Crystals of space group P6_3/mmc: Poisson's ratio, shear modulus and density

This table lists the Poisson's ratio, shear modulus and density of 10 crystals of space group P6_3/mmc. The values were calculated with PET-OMat-S in UPET.

| crystal | Poisson's ratio | shear modulus (GPa) | density (g/cm³) |
|---|---|---|---|
| Li9Si4 | 0.1944 | 29.60 | 1.500 |
| MgVN2 | 0.2358 | 139.20 | 4.643 |
| AlMo3C2 | 0.2876 | 103.99 | 7.553 |
| MgVP2 | 0.3149 | 40.98 | 3.536 |
| Al3Rh | 0.3257 | 51.51 | 4.906 |
| Ba3NaP | 0.3326 | 3.82 | 2.807 |
| LaGaAu | 0.3358 | 24.35 | 9.377 |
| HfCu3 | 0.4036 | 26.65 | 10.524 |
| Zn3Pt2 | 0.4182 | 18.32 | 11.003 |
| Na2SnPb | 0.4204 | 3.89 | 4.970 |

Crystals with a higher shear modulus tend to have a lower Poisson's ratio. This is a general trend and not a strict rule. The trend does not hold for AlMo3C2 and Li9Si4. AlMo3C2 has a shear modulus of 103.99 GPa, while Li9Si4 has 29.60 GPa. However, AlMo3C2 has a Poisson's ratio of 0.2876, which is higher than the 0.1944 of Li9Si4. Of all crystals in the table, MgVN2 has the highest shear modulus, at 139.20 GPa. Ba3NaP has the lowest shear modulus, at 3.82 GPa.